All of the numbers in the following table come from calculations with MACE-MPA-0, run in MACE. They give the bulk modulus, density and Debye temperature of 9 crystals that contain yttrium. Calculations like these cannot tell us whether every one of these crystals can actually be made, and some of them exist only on paper.

```
crystal            bulk modulus (GPa)  density (g/cm³)  elastic Debye temperature (K)
YGaO3 (Pnma)                   178.25              6.0                         544.41
YAl2GaO6 (R3)                  173.22              5.0                         615.52
LaYCr2O6 (R3)                  164.41              5.9                         523.80
KYSn2O6 (P4/mmm)               152.93              5.7                         545.98
La2YScO6 (P2_1/c)              145.60              5.8                         461.41
Y2TaAsO8 (Cm)                  145.07              6.2                         480.45
La3Lu4YO12 (Pm)                143.59              8.1                         397.76
Y2BiSbO7 (Imma)                141.52              6.6                         460.92
Na3Y2ScO6 (C2/m)                88.66              4.0                         517.22
```

- Reading down the column, we find that the density is highest for La3Lu4YO12, at 8.1 g/cm³, and lowest for Na3Y2ScO6, at 4.0 g/cm³.
- There is a clear inverse trend between the density and the Debye temperature. On the whole, the crystals with a higher density show a lower Debye temperature.
- We should not expect the rule to hold for every pair. For YGaO3 and La2YScO6, the density values are 6.0 g/cm³ and 5.8 g/cm³, so YGaO3 has the higher one, but the Debye temperature values are 544.41 K and 461.41 K, and the Debye temperature of YGaO3 is higher.
- The mean density is 6.6 g/cm³ for the 3 crystals that contain lanthanum and 5.6 g/cm³ for the crystals that remain.